Calculated formation energy, density and volume per atom of crystals of space group P-4m2

The formation energy, density and volume per atom were calculated for 8 crystals of space group P-4m2. The method is PBEsol. The program is VASP. Note on the mean atomic mass: it is taken from the formula. It was not calculated.

```
crystal,formation energy (eV/atom),density (g/cm³),mean atomic mass (u),volume per atom (Å³)
Mn3Al2Co3,-0.1277,7.16,49.45,11.472
GeSnC2,0.6157,6.47,53.84,13.822
MgCdO2,-1.8411,5.03,42.18,13.932
AlInSb2N4,0.1879,5.96,55.17,15.373
Zr2SiGeS2,-1.3032,5.68,57.88,16.907
La2MnCoSi2,-0.6293,6.43,74.64,19.269
Mg2CdAs2,-0.3596,4.85,62.17,21.293
Mg2ZnCdTe4,-0.5905,4.75,92.10,32.195
```

- The density and the volume per atom tend to move in opposite directions. A higher density mostly goes with a smaller volume per atom.
- One exception is La2MnCoSi2. It has a higher density than MgCdO2 (6.43 g/cm³ against 5.03 g/cm³), but a larger volume per atom (19.269 Å³ against 13.932 Å³).
- Why is La2MnCoSi2 denser than MgCdO2 although its atoms take more room? Its atoms are heavier on average: 74.64 u against 42.18 u. Density is mean atomic mass over volume per atom, so this decides it.
- Split the table into the 3 crystals that contain cadmium and the rest. The mean density is 4.88 g/cm³ for the first group and 6.34 g/cm³ for the second.

Calculations like these cannot tell whether every crystal here can be made. Some are known only on paper.